### Computed maximum atomic spin moment, mean nearest-neighbour distance and work function of films that contain cerium

In the following table you will find 9 films that contain cerium together with their maximum atomic spin moment, mean nearest-neighbour distance and work function. All of these numbers were calculated with PBE in GPAW 26.7.0.

```
crystal,crystal structure,film,max. spin moment of an atom (μB),mean nearest-neighbour distance (Å),work function (eV)
LaCeTeO2(100),I4mm,4.1 Å,0.90,2.436,2.2
Ce2TeO2(101),I4/mmm,3.9 Å,0.89,2.397,1.8
LaCeAl2Si2(010),Imm2,8.5 Å,0.85,2.677,3.5
CeAl2Ga2(100),I4/mmm,4.2 Å,0.82,2.736,4.2
CeY2Sn9(111),–,"8 Å, Y at the surface",0.73,3.253,4.0
CeCuAgGe2(100),I-4m2,4.2 Å,0.70,2.593,3.8
La2CeSn9(111),–,"8 Å, La at the surface",0.68,3.304,3.8
CeAsS(100),P4/nmm,3.9 Å,0.65,2.654,4.2
CeB6(111),Pm-3m,7.1 Å,0.51,1.810,4.1
```

The largest maximum atomic spin moment in the table belongs to LaCeTeO2(100), at 0.90 μB, and the smallest to CeB6(111), at 0.51 μB. Crystals with a larger work function mostly have a smaller maximum atomic spin moment. The tendency does not hold for CeAl2Ga2(100) and La2CeSn9(111). The work function of CeAl2Ga2(100) is 4.2 eV and that of La2CeSn9(111) is 3.8 eV, but the maximum atomic spin moment of CeAl2Ga2(100), 0.82 μB, is larger than the 0.68 μB of La2CeSn9(111).